# Computed gap between filled and empty levels and defect formation energy of selected point defects in crystals that contain zinc

The table lists the gap between filled and empty levels and defect formation energy of 19 point defects in crystals that contain zinc, calculated with PBEsol in VASP.

```
crystal     crystal structure                                                                     defect  gap between filled and empty levels (eV)  defect formation energy (eV)
Zn3Hg2SeS4                R3m                          Zn-on-Hg antisite (next to 4 S), cell of 30 atoms                                     0.532                        -1.368
ZrZnO3                    R3c                                        Zr-on-Zn antisite, cell of 40 atoms                                     0.056                        -1.275
ZnCd3Te3Se                R3m                                        Cd-on-Zn antisite, cell of 32 atoms                                     0.365                         0.001
RbZn4As3               P4/mmm                                           H interstitial, cell of 33 atoms                                     0.000                         0.670
Zn3CdS4                  P3m1                                           S interstitial, cell of 33 atoms                                     1.217                         1.838
ZnTe                    I-4m2  H interstitial, +1.6% biaxial strain in the (001) plane, cell of 33 atoms                                     0.248                         1.865
SrZn2P2                 P-3m1                                          Zn interstitial, cell of 31 atoms                                     0.000                         2.056
NaScZn4N4                P2/m                  N vacancy (next to 1 Na, 2 Sc and 4 Zn), cell of 29 atoms                                     0.000                         2.132
ZnCd6S7                    R3                                  S vacancy (site 1 of 3), cell of 27 atoms                                     1.773                         2.554
Zn2SeS                   P3m1                                          Zn interstitial, cell of 37 atoms                                     0.401                         2.653
ZnCd3SeS3                Ima2                                  S vacancy (site 2 of 2), cell of 31 atoms                                     1.338                         2.676
ZnSe                 wurtzite                                               Se vacancy, cell of 35 atoms                                     1.497                         3.507
ZnWO4                    P2/c                                           W interstitial, cell of 25 atoms                                     0.024                         3.521
MgZn2SeS2                P3m1                                 S vacancy (next to 4 Zn), cell of 23 atoms                                     1.528                         3.652
MgZn2S3                   R3m                                 S vacancy (next to 4 Zn), cell of 23 atoms                                     1.660                         3.762
MgZn2O3                  P3m1                                  O vacancy (site 3 of 6), cell of 35 atoms                                     1.060                         4.391
MgZnO2                  I-42d      O vacancy, +0.75% biaxial strain in the (001) plane, cell of 31 atoms                                     1.550                         4.812
ZnSiO3                   Imm2                                  O vacancy (site 1 of 4), cell of 29 atoms                                     2.301                         5.324
Mg4ZnO5                  C2/m                                 O vacancy (next to 6 Mg), cell of 29 atoms                                     2.090                         6.845
```

The defect formation energy and the gap between filled and empty levels tend to rise together: a higher defect formation energy usually goes with a larger gap between filled and empty levels. The N vacancy in NaScZn4N4 goes against this tendency: its defect formation energy is higher than that of the Zn-on-Hg antisite in Zn3Hg2SeS4 (2.132 eV against -1.368 eV), yet its gap between filled and empty levels is smaller (0.000 eV against 0.532 eV). The defect formation energy is almost equal for the Se vacancy in ZnSe and the W interstitial in ZnWO4, at 3.507 eV and 3.521 eV, while the gap between filled and empty levels differs clearly, at 1.497 eV and 0.024 eV. Among these crystals, the defect formation energy is highest for the O vacancy in Mg4ZnO5 (6.845 eV) and lowest for the Zn-on-Hg antisite in Zn3Hg2SeS4 (-1.368 eV). For the 5 crystals that contain magnesium, the mean defect formation energy comes to 4.692 eV. The remaining crystals have a mean of 1.868 eV. The energies listed are for neutral defects, taking the pure elements as the source and sink of atoms.